Maximum atomic spin moments of crystals of space group P4/mmm

Logged here are 6 crystals of space group P4/mmm with their maximum atomic spin moments, computed at the PBEsol level using FLEUR MaX-R8.1. These runs used structures relaxed previously with PBE. No calculation was needed for the mean atomic mass, which is fixed by the formula.

| crystal | mean atomic mass (u) | max. spin moment of an atom (μB) |
|---|---|---|
| FeCoNi2 | 58.04 | 2.779 |
| AlNi6Ru | 60.03 | 1.037 |
| Mn2FeSiC | 41.16 | 0.954 |
| CeIn5Rh | 116.73 | 0.640 |
| Al3Co2Rh | 50.29 | 0.000 |
| FeGe2 | 67.03 | 0.000 |

Sorting by mean atomic mass does not bring the maximum atomic spin moment into any recognisable order here.